## Films with (11-20) faces: ionisation energy, electron affinity and minimum direct gap

This table contains 6 films with (11-20) faces with their ionisation energy, electron affinity and minimum direct gap, calculated with PBE in CP2K 2026.2.

```
crystal	crystal structure	film	ionisation energy (eV)	electron affinity (eV)	minimum direct gap (eV)
SiGe(11-20)	P-3m1	11.9 Å, H-capped	4.447	3.5	1.0
In2CS(11-20)	R3m	5.8 Å	4.789	4.4	0.4
CdSnTe2(11-20)	R-3m	4.5 Å	4.534	3.7	1.3
InBP2(11-20)	R3m	3.6 Å	5.454	4.3	1.2
ZnS(11-20)	P6_3mc	5.8 Å	6.208	3.6	2.6
SrPbF4(11-20)	R-3m	6.3 Å	5.909	1.5	4.6
```

The data show a general tendency for ionisation energy to increase as minimum direct gap increases. One exception: minimum direct gap is 1.0 eV for SiGe(11-20) and 0.4 eV for In2CS(11-20), while ionisation energy is 4.447 eV for SiGe(11-20) and 4.789 eV for In2CS(11-20), so the ionisation energy of SiGe(11-20) is lower despite its larger minimum direct gap. Among the crystals listed, ionisation energy is highest for ZnS(11-20) and lowest for SiGe(11-20), with 6.208 eV and 4.447 eV respectively.